This screening covers 11 crystals of space group P3m1 that contain sulfur. For each crystal, the band gap and volume per atom were computed at the PBE+D3(BJ) level using the unnamed code.

| crystal | band gap (eV) | volume per atom (Å³) |
|---|---|---|
| Ta3RuSeS7 | 0.0 | 18.1 |
| Pt2Se3S | 0.0 | 19.1 |
| Pt2TeSeS2 | 0.0 | 20.0 |
| TiPtSe3S | 0.0 | 20.2 |
| WMoTe2S2 | 0.4 | 20.4 |
| Ti4Te3Se3S2 | 0.0 | 22.3 |
| ZrSn2SeS5 | 0.6 | 22.8 |
| Al2Ga2Se3S | 1.1 | 23.7 |
| ZrHf2Se5S | 0.2 | 23.9 |
| Al2In2Se3S | 1.0 | 25.8 |
| Al2Tl2Se3S | 0.5 | 26.7 |

In this table, band gap and volume per atom mostly rise together. A few crystals may depart from this. Al2Ga2Se3S and Al2Tl2Se3S run against this trend. Al2Ga2Se3S has the larger band gap (1.1 eV against 0.5 eV). Yet its volume per atom is smaller, at 23.7 Å³ against 26.7 Å³. Another exception is found for ZrSn2SeS5 and ZrHf2Se5S. The band gap of ZrSn2SeS5 is larger, at 0.6 eV compared with 0.2 eV for ZrHf2Se5S. Yet the volume per atom of ZrSn2SeS5 is smaller, at 22.8 Å³ compared with 23.9 Å³. Band gaps calculated with PBE+D3(BJ) are usually smaller than measured ones. These calculations say nothing about whether all the crystals can be made. A few of them exist only on paper.